The table below lists defect formation energy and maximum gap near the Fermi level for 15 point defects in crystals that contain lithium, calculated with PBEsol in VASP.

```
crystal     crystal structure                                                                      defect  defect formation energy (eV)  max. gap near the Fermi level (eV)
LiAlO2                   R-3m                                                Al vacancy, cell of 63 atoms                        11.974                                6.12
CaLi2SiO4               I-42m                                         Ca-on-Li antisite, cell of 32 atoms                         3.171                                4.98
LiNbO3                    R-3                                                Li vacancy, cell of 39 atoms                         5.616                                3.88
LiTaO3                    R3c                                         Li-on-Ta antisite, cell of 40 atoms                        13.745                                3.52
Li2TaNbO6                  R3                           Nb-on-Li antisite (site 1 of 2), cell of 40 atoms                         2.348                                2.57
Li3TaO4                Pmn2_1                                                Ta vacancy, cell of 31 atoms                        13.714                                2.52
Li5TaO5                  C2/m                           Ta-on-Li antisite (site 2 of 3), cell of 33 atoms                         4.150                                2.50
LiMgN                    Pnma                                                Mg vacancy, cell of 23 atoms                         3.930                                2.19
Li2NbBiO6                 R-3                                                Li vacancy, cell of 39 atoms                         5.165                                1.41
LiInTe2                 I-42d                                                In vacancy, cell of 31 atoms                         2.730                                1.20
Li2HfMoO6                  R3                                            F interstitial, cell of 41 atoms                        -0.294                                0.90
Li2MnF6              P4_2/mnm                                   F vacancy (site 2 of 2), cell of 35 atoms                         3.038                                0.84
LiIn2CuTe4                I-4  Li-on-Cu antisite, +2% biaxial strain in the (001) plane, cell of 32 atoms                        -1.456                                0.73
LiMgBi           half-Heusler                                         Li-on-Mg antisite, cell of 24 atoms                         0.214                                0.51
LiMnO2                   Fddd                                            H interstitial, cell of 33 atoms                         1.130                                0.50
```

The maximum gap near the Fermi level ranges from 0.50 eV for the H interstitial in LiMnO2 to 6.12 eV for the Al vacancy in LiAlO2. A larger maximum gap near the Fermi level mostly goes together with a higher defect formation energy in this table. Compared with the Ta vacancy in Li3TaO4, the Ca-on-Li antisite in CaLi2SiO4 has a larger maximum gap near the Fermi level, 4.98 eV against 2.52 eV. Its defect formation energy, however, is lower: 3.171 eV against 13.714 eV. A mean maximum gap near the Fermi level of 2.89 eV is found for the 10 crystals that contain oxygen, and one of 1.09 eV for the others.

Defect energies are for neutral defects, with atoms exchanged against the pure elements.